Calculated surface energy and mean nearest-neighbour distance for films with (11-20) faces

Below are surface energy and mean nearest-neighbour distance of 14 films with (11-20) faces. All values come from SevenNet-l3i5 calculations in SevenNet.

| crystal | crystal structure | film | surface energy (J/m²) | mean nearest-neighbour distance (Å) |
|---|---|---|---|---|
| HfN(11-20) | NiAs type | 9.4 Å | 2.0 | 2.177 |
| TlSbTe2(11-20) | R-3m | 6.7 Å | 0.3 | 3.111 |
| KScO2(11-20) | R-3m | 6.4 Å | 0.8 | 2.185 |
| Al2AsP(11-20) | R3m | 13.8 Å | 0.8 | 2.388 |
| ZrHfN2(11-20) | P-6m2 | 7.9 Å | 2.0 | 2.167 |
| Al2GaInN4(11-20) | P3m1 | 8.1 Å | 1.5 | 1.904 |
| Cu(11-20) | hcp | 7.7 Å | 1.6 | 2.475 |
| TaSiC2(11-20) | P3m1 | 9.7 Å | 1.6 | 1.913 |
| CdSe(11-20) | wurtzite | 6.4 Å | 0.3 | 2.626 |
| Pb2SeS(11-20) | R-3m | 4.3 Å | 0.2 | 2.765 |
| Cd2PCl(11-20) | R3m | 8.6 Å | 0.2 | 2.502 |
| CoNi2Si6(11-20) | P-3m1 | 7.6 Å | 1.3 | 2.318 |
| HfNbCN(11-20) | P3m1 | 4.6 Å | 2.6 | 2.111 |
| NiCu(11-20) | WC type | 6.2 Å | 1.9 | 2.441 |

The mean nearest-neighbour distance is largest for TlSbTe2(11-20), at 3.111 Å, and smallest for Al2GaInN4(11-20), at 1.904 Å. Where the surface energy is higher, the mean nearest-neighbour distance is mostly smaller. Against this tendency, HfN(11-20) has a higher surface energy than Al2GaInN4(11-20) (2.0 J/m² against 1.5 J/m²) and still a larger mean nearest-neighbour distance (2.177 Å against 1.904 Å).